## Table of work function and mean nearest-neighbour distance for films with (001) faces

I ran PBE calculations in SIESTA 5.4.2 for 12 films with (001) faces, and the table gives their work function and mean nearest-neighbour distance.

| crystal | crystal structure | film | work function (eV) | mean nearest-neighbour distance (Å) |
|---|---|---|---|---|
| Mo(001) | bcc | 11.1 Å | 3.308 | 2.68 |
| W2Mo(001) | I4/mmm | 18.9 Å | 3.393 | 2.71 |
| In(001) | fcc | 9.5 Å | 3.669 | 3.37 |
| Al2CuAg2(001) | C2/m | 4.6 Å | 3.924 | 2.73 |
| In2Ni3Bi2(001) | C2/m | 10.4 Å | 3.992 | 2.61 |
| LiO2(001) | Pnnm | 3.9 Å | 4.100 | 1.57 |
| CoNiSiGe(001) | P2_1 | 4.6 Å | 4.375 | 2.37 |
| KMnS2(001) | C2/c | 12.2 Å | 4.487 | 2.46 |
| VNi2(001) | Immm | 7.5 Å | 4.514 | 2.49 |
| RuSi(001) | P2_13 | 4.7 Å | 4.554 | 2.41 |
| RhO2(001) | rutile | 4.6 Å | 5.176 | 1.90 |
| PdF2(001) | rutile | 8.7 Å | 5.534 | 2.05 |

The work function and the mean nearest-neighbour distance tend to move in opposite directions in this set. Against this trend, RuSi(001) has a mean nearest-neighbour distance of 2.41 Å, which is larger than the 1.57 Å of LiO2(001), although its work function of 4.554 eV is larger than the 4.100 eV of LiO2(001). The work function is largest for PdF2(001) (5.534 eV) and smallest for Mo(001) (3.308 eV).